Density, elastic constant C44, shear modulus and minimum optical phonon frequency of crystals that contain tin

For 17 crystals that contain tin, the table gives the density, elastic constant C44, shear modulus and minimum optical phonon frequency as calculated with PET-OMAD-S in UPET.

```
crystal                    density (g/cm³)  C44 (GPa)  shear modulus (GPa)  min. optical phonon at Γ (cm⁻¹)
Pd2SnBi (P-6m2)                      10.75         47                 25.1                            97.63
CuAuSn2 (R3)                         10.11         31                 25.6                            52.16
SnPbO3 (cubic perovskite)             9.18         72                 80.8                          −119.10
HgSnTeSe (P4/mmm)                     8.17         15                 20.1                           −29.76
In2AgSn2 (I4/mmm)                     8.01         14                 10.2                            28.57
TiNiSn (half-Heusler)                 7.40         63                 68.5                           225.72
GeSn3C2 (I-4m2)                       6.42         63                 46.0                            77.88
SiGe4SnN8 (R3m)                       6.39        132                156.2                           151.87
Sn4TeS3 (R-3m)                        5.73         45                 23.4                            27.74
SiSn9 (R3m)                           5.49         16                 18.1                            23.34
Si3Sn2C5 (R3m)                        5.07         95                117.8                            75.47
Cd2SiSnP4 (I-4)                       4.49         43                 32.5                            58.74
Si3SnC4 (R3m)                         4.46        116                135.8                           112.29
MgSnAs2 (P3m1)                        4.40         15                 16.6                            46.26
LiMgSn (P6_3/mmc)                     3.85         15                 16.4                            29.69
Si4GeSn (I-4m2)                       3.73         46                 37.2                            70.56
Mg3Sn (Cu3Au type)                    3.65         33                 26.1                           152.33
```

The density and the minimum optical phonon frequency show no clear relation in this table. Separating the 3 crystals that contain magnesium from the rest gives mean values of density of 3.97 g/cm³ and 6.81 g/cm³, respectively. A negative frequency in this table stands for an imaginary mode and indicates that the crystal is not stable in the structure considered. These calculations leave open whether all the crystals can be made, since some of them are known only from theory.